Here are 6 indium-doped crystals with their change in volume per atom, density of states near the Fermi level and substitution energy. None of these numbers were measured. They come from r2SCAN calculations run in the unnamed code.

```
crystal,crystal structure,defect,change in volume (%),DOS within 0.4 eV of the Fermi level (states/eV per atom),substitution energy (eV)
Ge2Sn3,Cm,"In-doped, cell of 30 atoms",-0.08,0.426,-0.132
Al,I4/mmm,"In-doped, cell of 36 atoms",1.71,0.348,0.838
Ta5Si3,I4/mcm,"In-doped, cell of 32 atoms",1.66,0.318,1.925
ZrN,rock salt,"In-doped, cell of 32 atoms",0.46,0.295,5.023
CoSi2,fluorite,"In-doped, cell of 48 atoms",3.18,0.290,3.846
NbN,NiAs type,"In-doped, cell of 36 atoms",1.12,0.257,4.847
```

At the top for substitution energy stands In-doped ZrN, with 5.023 eV. At the bottom stands In-doped Ge2Sn3, with -0.132 eV. Sort the crystals by density of states near the Fermi level, and the substitution energy mostly falls as you go. In-doped ZrN and In-doped CoSi2 go against the trend. The density of states near the Fermi level is 0.295 states/eV per atom for In-doped ZrN and 0.290 states/eV per atom for In-doped CoSi2. But the substitution energy is 5.023 eV for In-doped ZrN and 3.846 eV for In-doped CoSi2, so it is higher for In-doped ZrN.

The defect energies refer to the pure elements as the source and sink of atoms. The defects themselves are neutral.